For 10 crystals that contain yttrium, the mean nearest-neighbour distance, band gap and extinction coefficient at 589 nm were calculated with r2SCAN in VASP 6.6.1 and collected in the table below.

```
crystal,structure,mean nearest-neighbour distance (Å),band gap (eV),extinction coefficient at 589 nm
Y2TaNbO8,P2,1.97,4.03,0.00
YAlO3,cubic perovskite,1.99,3.42,0.00
LaYAl2O6,P-3m1,1.94,4.15,0.00
LaYO3,cubic perovskite,2.32,2.52,0.00
YScC3N6,Cm,1.41,2.37,0.00
YCuS2,P-4m2,2.43,1.61,0.09
Lu5YAl2N2,I4/mmm,2.51,0.00,3.12
Lu2YAlN,P4/mmm,2.52,0.00,3.18
LuY2AlN,P4/mmm,2.55,0.00,3.26
Y3AlN,Pm-3m,2.58,0.00,3.31
```

Averaged over the 3 crystals that contain lutetium, the extinction coefficient at 589 nm was 3.19. For the remaining crystals the mean was 0.49. Where the extinction coefficient at 589 nm was higher, the mean nearest-neighbour distance was mostly larger too.